For 7 crystals that contain iron, the maximum atomic spin moment, Fermi velocity, degree of spin polarisation near the Fermi level and density of states near the Fermi level were calculated with r2SCAN using GPAW, and the results are collected in the table below.

| crystal | structure | max. spin moment of an atom (μB) | mean Fermi velocity (×10⁵ m/s) | degree of spin polarisation (%) | DOS within 0.2 eV of the Fermi level (states/eV per atom) |
|---|---|---|---|---|---|
| FeCoPdPt | Pmmm | 3.33 | 5.43 | 48 | 0.454 |
| FeAg | CsCl type | 3.12 | 5.16 | 51 | 0.558 |
| FeCo3 | Cu3Au type | 2.89 | 4.77 | 58 | 0.583 |
| FeCu2 | fluorite | 2.96 | 4.15 | 62 | 0.732 |
| Fe2NiPt | Pmm2 | 3.16 | 4.03 | 55 | 0.627 |
| FeRh | CsCl type | 3.37 | 3.23 | 81 | 0.796 |
| FeRu | CsCl type | 3.15 | 3.17 | 73 | 1.068 |

The maximum atomic spin moment ranges from 2.89 μB for FeCo3 to 3.37 μB for FeRh. Within this table, the Fermi velocity and the maximum atomic spin moment show no clear relation to each other.